## Films that contain arsenic: ionisation energy and band gap

Below, 9 films that contain arsenic are listed together with their ionisation energy and band gap. All values were computed in VASP with optB86b-vdW. All values refer to crystal structures that had been relaxed with PBEsol in an earlier step.

```
crystal               crystal structure                     film  ionisation energy (eV)  band gap (eV)
Zn7Al7As2P5S7(11-20)                  –  13 Å, As at the surface                     5.9           1.77
AlTlAsP(11-20)                     P3m1                    4.1 Å                     5.6           1.63
Al6AsP4N(100)                         –    8 Å, N at the surface                     5.4           1.33
Al3AsP2(100)                          –   8 Å, As at the surface                     5.8           1.31
Al6SbAsP4(100)                        –   8 Å, Sb at the surface                     5.6           1.19
AlInAs2(11-20)                      R3m                   12.5 Å                     5.2           1.03
Ga2AsN(11-20)                      P3m1                    7.1 Å                     5.1           0.59
GaInAsN(11-20)                     P3m1                    7.5 Å                     5.2           0.55
LiAsSe2(110)                       C2/m                   10.9 Å                     5.2           0.52
```

Ionisation energy and band gap are positively correlated in this set: crystals whose ionisation energy is higher mostly have a larger band gap. LiAsSe2(110) and Ga2AsN(11-20) run counter to this tendency. With 5.2 eV, LiAsSe2(110) has a higher ionisation energy than Ga2AsN(11-20) with 5.1 eV, but a smaller band gap: 0.52 eV compared with 0.59 eV. Zn7Al7As2P5S7(11-20) and LiAsSe2(110) mark the two ends of the band gap range, at 1.77 eV and 0.52 eV respectively.